This table collects calculated electron affinity and band gap for 13 films that contain lead. The calculations used r2SCAN and were carried out in the unnamed code. Geometries come from a prior relaxation with PBE.

| crystal | crystal structure | film | electron affinity (eV) | band gap (eV) |
|---|---|---|---|---|
| SnPb4S5(100) | I4/mmm | 8.5 Å | 3.24 | 1.423 |
| Pb4TeSeS2(11-20) | R3m | 8.8 Å | 3.38 | 1.540 |
| YTaPb2O6(010) | Amm2 | 9.3 Å | 3.44 | 2.864 |
| Sn4PbTe2S3(11-20) | R3m | 4.3 Å | 3.44 | 1.408 |
| CdPbSeS(11-20) | R3m | 10.6 Å | 3.50 | 1.928 |
| Sn4PbTe4Se(110) | I4mm | 12.8 Å | 3.63 | 0.668 |
| Pb6Te2SeS3(100) | C2/m | 13.2 Å | 3.65 | 1.206 |
| Pb3Se2S(001) | Immm | 13.0 Å | 3.65 | 1.244 |
| CdPbTe2(10-10) | R-3m | 7.8 Å | 4.08 | 1.063 |
| Pb4SeS3(11-20) | R-3m | 10.7 Å | 4.16 | 0.426 |
| GePb3C2(11-20) | P3m1 | 4.0 Å | 4.18 | 0.614 |
| SiGe2Pb(100) | Pmn2_1 | 8.4 Å | 4.48 | 0.283 |
| BaAu2PbO4(010) | C2/m | 7.6 Å | 4.67 | 0.334 |

Across the table, YTaPb2O6(010) is at the top end of the band gap range with 2.864 eV, and SiGe2Pb(100) is at the bottom end with 0.283 eV. There is an inverse tendency: where the band gap is larger, the electron affinity is usually smaller. YTaPb2O6(010) is an exception to this: its band gap is larger than that of SnPb4S5(100) (2.864 eV against 1.423 eV), yet its electron affinity is larger (3.44 eV against 3.24 eV).